All values in the table were calculated with r2SCAN in the unnamed plane-wave code and give the defect formation energy and outward shift of the neighbours of 18 point defects in crystals that contain titanium.

```
crystal,crystal structure,defect,defect formation energy (eV),mean outward shift of neighbours (Å)
ZrTi2Pb3O9,Cmm2,"Zr-on-Ti antisite, cell of 30 atoms",-0.57,0.144
TiNbAl2Ru4,R-3m,"Nb-on-Ti antisite, cell of 32 atoms",0.28,0.007
Zr2HfTiSi4,Pm,"Ti-on-Zr antisite (site 2 of 2), cell of 32 atoms",0.42,-0.049
TiSiN2O,Cc,"Si-on-Ti antisite, cell of 40 atoms",0.74,-0.158
Zr2TiTe6,–,"Te vacancy (next to 2 Ti and 1 Zr), sheet, cell of 26 atoms",2.03,0.368
Ti3WSi3Ge,Pm,"Ti vacancy (next to 2 Ge, 4 Si and 6 Ti), cell of 31 atoms",2.73,-0.056
ZrTiH2,Pmmm,"Ti vacancy, cell of 31 atoms",2.77,-0.070
TiMo,Cmmm,"Mo vacancy, cell of 31 atoms",2.86,-0.018
Hf2Ti5N7,C2/m,"Hf vacancy, cell of 27 atoms",2.91,0.070
Ti3Ta3Al2C4,P3m1,"Al vacancy (next to 6 Al and 6 Ti), cell of 47 atoms",3.22,-0.005
TiNbB2,Amm2,"B vacancy (site 2 of 2), cell of 27 atoms",3.49,0.153
TiVRuC,P-3m1,"Ti vacancy, cell of 31 atoms",5.05,0.037
TiTaNb2C4,P2/m,"Nb vacancy (site 1 of 2), cell of 31 atoms",5.18,0.043
Hf2Ti4C3N3,C2,"Ti vacancy (site 1 of 2), cell of 35 atoms",5.28,0.114
LiTi2O4,spinel,"O vacancy, cell of 27 atoms",6.32,0.048
Ba2SrTi3O9,Pm,"Ba vacancy (site 1 of 2), cell of 29 atoms",9.70,0.024
ZrTi3O8,Pm,"Ti vacancy (site 2 of 3), cell of 23 atoms",14.78,-0.142
Ba2ZrTiO6,Fm-3m,"Ti vacancy, cell of 39 atoms",16.51,0.130
```

For these crystals, outward shift of the neighbours and defect formation energy are not clearly related. Among these crystals, the Ti vacancy in Ba2ZrTiO6 has the highest defect formation energy, at 16.51 eV, and the Zr-on-Ti antisite in ZrTi2Pb3O9 the lowest defect formation energy, at -0.57 eV.

The defects are neutral, and their energies refer to atoms exchanged with the pure elements.